Point defects in crystals that contain tungsten: calculated density of states near the Fermi level, distance to the site's neighbours and change in volume per atom

We calculated the density of states near the Fermi level, distance to the site's neighbours and change in volume per atom of 12 point defects in crystals that contain tungsten with PBE in CP2K 2026.2. The results are collected in the table below.

| crystal | crystal structure | defect | DOS within 0.4 eV of the Fermi level (states/eV per atom) | mean distance to neighbours (Å) | change in volume (%) |
|---|---|---|---|---|---|
| TaWN2 | P-6m2 | 12.5% O | 0.407 | 2.289 | 1.48 |
| WMoB4 | R3m | 25% C | 0.406 | 1.678 | -0.29 |
| TaW2MoP4 | Pmm2 | 12.5% Nb | 0.419 | 2.508 | 0.58 |
| Re2WO9 | P4/mmm | 5.56% N | 0.170 | 1.862 | 0.69 |
| TaWSi4 | C2/m | Zr-doped, cell of 36 atoms | 0.251 | 2.721 | 1.05 |
| WB | I4_1/amd | 25% P | 0.396 | 2.507 | 13.90 |
| Al10WMo | P312 | Sn-doped, cell of 36 atoms | 0.206 | 2.865 | 1.61 |
| WSiGe | Cm | 11.1% Bi | 0.251 | 2.820 | 3.33 |
| RbWN2F | P4/mmm | 25% C | 0.323 | 2.091 | 2.61 |
| WO2 | rutile | 6.25% N | 0.321 | 1.945 | 0.75 |
| W3MoSi6Ge2 | Imm2 | 8.33% Zn | 0.249 | 2.673 | 0.67 |
| CrWB8 | C2/m | 12.5% C | 0.197 | 1.751 | -1.65 |

In this table, the density of states near the Fermi level and the change in volume per atom show no clear relation.